### Crystals of two elements: band gaps

I run r2SCAN+D3(BJ) calculations in VASP for 12 crystals of two elements, and the table shows the resulting band gaps. The column with the mean atomic mass needs no calculation beyond the formula.

\begin{tabular}{lrr}
\hline
crystal & band gap (eV) & mean atomic mass (u) \\
\hline
MgS (zinc blende) & 4.2 & 28.2 \\
BH3 (P2\_1/c) & 5.9 & 3.5 \\
SiO (zinc blende) & 0.0 & 22.0 \\
ZnS (zinc blende) & 2.8 & 48.7 \\
SnSe2 (CdI2 type) & 0.9 & 92.2 \\
PbS (zinc blende) & 1.1 & 119.6 \\
Si16C (P1) & 0.0 & 27.1 \\
In3As (ReO3 type) & 0.0 & 104.8 \\
CaO (zinc blende) & 3.7 & 28.0 \\
MoSi2 (I4/mmm) & 0.0 & 50.7 \\
SrO (zinc blende) & 2.9 & 51.8 \\
BAs (CsCl type) & 0.0 & 42.9 \\
\hline
\end{tabular}

Of the crystals in the table, 3 contain silicon. Their mean band gap is 0.0 eV, against 2.4 eV for the others. In this table, the band gap does not follow the mean atomic mass in any clear way.